Using VASP, r2SCAN calculations were carried out for 9 crystals of space group R-3m that contain nitrogen. The table holds their calculated volume per atom, density of states near the Fermi level and formation energy.

```
crystal    volume per atom (Å³)  DOS within 0.2 eV of the Fermi level (states/eV per atom)  formation energy (eV/atom)
Zr2Mo2C3N                 11.56                                                      0.362                     −0.5667
Ba2N                      35.45                                                      0.515                     −0.6260
Hf5Si4N                   17.32                                                      0.405                     −0.7157
Zr2V2C3N                  10.87                                                      0.511                     −0.8408
TiSiN2                     8.55                                                      0.155                     −1.1059
TiMoN2                     9.79                                                      0.511                     −1.1188
Zr2Ti2C3N                 11.47                                                      0.224                     −1.2349
Zr2Hf2C3N                 12.56                                                      0.138                     −1.3840
ZrHfN2                    11.79                                                      0.304                     −2.0027
```

The largest volume per atom in the table belonged to Ba2N (35.45 Å³), the smallest to TiSiN2 (8.55 Å³). Sorting by the volume per atom did not bring the density of states near the Fermi level into any clear order here.

Calculations of this kind left open whether all these crystals can be made. Several of them are known only as computed structures.